# Calculated elastic constant C33, mean nearest-neighbour distance and elastic constant C44 of crystals that contain oxygen

For 11 crystals that contain oxygen, the elastic constant C33, mean nearest-neighbour distance and elastic constant C44 were calculated with SevenNet-0+D3(BJ). The program used was SevenNet. The table below shows the results.

\begin{tabular}{lrrrr}
\hline
crystal & structure & C33 (GPa) & mean nearest-neighbour distance (Å) & C44 (GPa) \\
\hline
AlGaCu2O4 & P-3m1 & 540.60 & 1.888 & 21.58 \\
Ba3ZrHf2O9 & P-3m1 & 283.82 & 2.265 & 104.71 \\
Sr2TaInO6 & P4/mmm & 266.98 & 2.155 & 47.73 \\
Ba2HfPbO6 & P4/mmm & 265.10 & 2.278 & 70.66 \\
Ba3ZrSn2O9 & P-3m1 & 258.77 & 2.256 & 88.62 \\
Ba2TiPbO6 & P4/mmm & 233.47 & 2.198 & 77.45 \\
Ba2TaAlO6 & P4/mmm & 222.91 & 2.142 & 112.66 \\
La2InFeO6 & R-3 & 212.96 & 2.105 & 18.88 \\
Na2TaNbO6 & R3 & 192.50 & 2.019 & 46.07 \\
Rb2BaMgP2O8 & P-3m1 & 139.83 & 1.860 & 25.14 \\
K3NaS2O8 & P-3m1 & 77.35 & 1.810 & 17.62 \\
\hline
\end{tabular}

The elastic constant C44 is highest for Ba2TaAlO6, at 112.66 GPa, and lowest for K3NaS2O8, at 17.62 GPa. As a rule of thumb for this table, the higher the elastic constant C44, the larger the mean nearest-neighbour distance. Not every pair of crystals follows it. The tendency does not hold for Ba2TaAlO6 and Ba2HfPbO6. For Ba2TaAlO6, the elastic constant C44 is 112.66 GPa and the mean nearest-neighbour distance is 2.142 Å. For Ba2HfPbO6, they are 70.66 GPa and 2.278 Å. So Ba2TaAlO6 has the higher elastic constant C44 but the smaller mean nearest-neighbour distance. Rb2BaMgP2O8 and La2InFeO6 break the tendency too. The elastic constant C44 of Rb2BaMgP2O8 is higher, at 25.14 GPa compared with 18.88 GPa for La2InFeO6, but its mean nearest-neighbour distance is smaller, at 1.860 Å compared with 2.105 Å.